Computed formation energy and volume per atom for crystals that contain zirconium

The formation energy and volume per atom given here for 10 crystals that contain zirconium are results of PET-OMAD-S calculations run in UPET 0.3.1. The mean atomic mass is given by the composition and needs no calculation.

```
crystal              mean atomic mass (u)  formation energy (eV/atom)  volume per atom (Å³)
ZrTiN2 (R-3m)                          42                     -1.9226                10.539
ZrNbN2 (C2/m)                          53                     -1.6414                11.047
ZrHfS4 (Cmmm)                          66                     -1.4898                22.296
Zr2Hf3TiC3N3 (P31m)                    70                     -1.3083                11.653
Zr4C3N (R-3m)                          52                     -1.2380                12.491
Zr3AlC2 (P6_3/mmc)                     54                     -0.8095                15.620
ZrTi2MoSi8 (C222)                      42                     -0.6343                14.262
ZrTi7Si8 (Amm2)                        41                     -0.6128                14.751
ZrPbBiN (P3m1)                        130                     -0.5699                24.083
ZrSi2Ge2C (Cm)                         51                      0.1057                17.724
```

The highest formation energy in the table belongs to ZrSi2Ge2C, at 0.1057 eV/atom, and the lowest to ZrTiN2, at -1.9226 eV/atom. The volume per atom and the formation energy tend to rise together across the table. ZrHfS4 and ZrTi2MoSi8 are one exception to this tendency: ZrHfS4 has the larger volume per atom (22.296 Å³ against 14.262 Å³), yet its formation energy is lower (-1.4898 eV/atom against -0.6343 eV/atom). For the 3 crystals that contain silicon, the mean formation energy is -0.3805 eV/atom, against -1.2828 eV/atom for the rest.